**Crystals that contain oxygen: bulk modulus and shear modulus**

The table below gives calculated values of the bulk modulus and shear modulus for 8 crystals that contain oxygen. All calculations used SevenNet-0 as implemented in SevenNet. Some of these crystals exist only on paper, and calculations of this kind cannot tell whether all of them can be made.

```
crystal     structure  bulk modulus (GPa)  shear modulus (GPa)
YInO3            C2/m              114.91                 26.5
ZrHfSiGeO8      I-4m2              199.96                 85.7
ScAl2SbO6          R3              141.16                 75.7
ScAlAg2O4       P-3m1              129.47                 39.5
Cd4SiSnO8       F-43m              124.89                 34.3
K2SiSnCO7      P2_1/m               44.80                 14.5
YAlO3            P3m1               59.62                 34.4
ScTa2FeO8        Imm2              185.53                 83.3
```

Of all entries, ZrHfSiGeO8 has the highest shear modulus (85.7 GPa) and K2SiSnCO7 the lowest (14.5 GPa). There is a clear tendency for the shear modulus to be higher in crystals whose bulk modulus is higher. For YInO3 and YAlO3, the trend does not hold: the bulk modulus is 114.91 GPa for YInO3 and 59.62 GPa for YAlO3, whereas the shear modulus is 26.5 GPa and 34.4 GPa, respectively, so the shear modulus of YInO3 is lower.